**The minimum direct gap and effective electron mass of crystals that contain germanium**

Using VASP 6.6.1 and optB88-vdW, I worked out the minimum direct gap and effective electron mass of 7 crystals that contain germanium. The results are gathered in the table. All structures were first relaxed with LDA, and the calculations start from those. The mean atomic mass in the table follows from the formula alone, not from any calculation.

| crystal | structure | minimum direct gap (eV) | mean atomic mass (u) | electron mass (mₑ) |
|---|---|---|---|---|
| NbAlSiGeO8 | I-4m2 | 3.9 | 29.0 | 1.691 |
| ScNbSiGeO8 | I-4m2 | 3.5 | 30.5 | 2.268 |
| Si11Ge | R3 | 1.1 | 31.8 | 0.280 |
| YNbSiGeO8 | I-4m2 | 3.3 | 34.2 | 2.442 |
| LuNbSiGeO8 | I-4m2 | 3.3 | 41.4 | 2.381 |
| GeSn2N4 | P2_1/m | 0.8 | 52.3 | 0.150 |
| Hf2GeN4 | P2_1/m | 1.6 | 69.4 | 0.451 |

- The minimum direct gaps range from 0.8 eV for GeSn2N4 up to 3.9 eV for NbAlSiGeO8.
- As a rule of thumb, the mean atomic mass and the minimum direct gap pull in opposite directions here: where the mean atomic mass is higher, the minimum direct gap tends to be smaller.
- The tendency does not hold for LuNbSiGeO8 compared with Si11Ge. Although the mean atomic mass of LuNbSiGeO8 is higher (41.4 u against 31.8 u), its minimum direct gap, 3.3 eV, is larger than the 1.1 eV of Si11Ge.
- Splitting the table in two, I get a mean minimum direct gap of 3.5 eV for the 4 crystals that contain niobium and of 1.2 eV for the rest.

Keep in mind that calculations of this sort leave open whether all of these crystals can be made, and some exist only on paper.